Crystals that contain bromine: elastic constant C44, elastic constant C13 and volume per atom

The elastic constant C44, elastic constant C13 and volume per atom of 15 crystals that contain bromine were calculated with GPAW at the PBE level and are collected in the table. The densities here may be slightly low, since PBE usually gives volumes slightly larger than measured. Calculations of this kind do not show whether all of these crystals can be made, and some exist only on paper.

| crystal | structure | C44 (GPa) | C13 (GPa) | volume per atom (Å³) |
|---|---|---|---|---|
| Cs3HBr2 | P-6m2 | 0.27 | 5 | 45.33 |
| K2IBr | P4/mmm | 1.80 | 4 | 36.72 |
| CsTlBrCl | P4mm | 2.08 | 4 | 43.06 |
| Rb2IBr | P4/mmm | 2.94 | 4 | 41.10 |
| Cs2IBr | P4/mmm | 3.69 | 5 | 46.61 |
| Na3BrCl2 | P-6m2 | 4.21 | 10 | 24.70 |
| CsRb3H2Br2 | I4/mmm | 4.47 | 4 | 39.65 |
| Cs2BrCl | P4mm | 4.53 | 5 | 39.63 |
| NaAgBrCl | R3m | 4.62 | 22 | 24.40 |
| CsPbBr2Cl | P4/mmm | 4.88 | 7 | 41.32 |
| CsSnBr2Cl | P4/mmm | 5.77 | 8 | 39.20 |
| Cs3Br2Cl | P-6m2 | 5.91 | 7 | 48.22 |
| K2Na2PBr | P4mm | 6.03 | 11 | 31.68 |
| LiAgBrCl | P4/mmm | 10.82 | 28 | 21.93 |
| Ti2PBr | P-6m2 | 80.15 | 52 | 17.14 |

- The 8 crystals that contain caesium have a mean elastic constant C13 of 6 GPa, against 19 GPa for the rest.
- The elastic constant C13 generally follows the elastic constant C44: where one is higher, the other is usually higher.
- The tendency does not hold for CsRb3H2Br2 against Cs3HBr2: the elastic constant C44 is higher for CsRb3H2Br2 (4.47 GPa against 0.27 GPa), whereas its elastic constant C13 is lower (4 GPa against 5 GPa).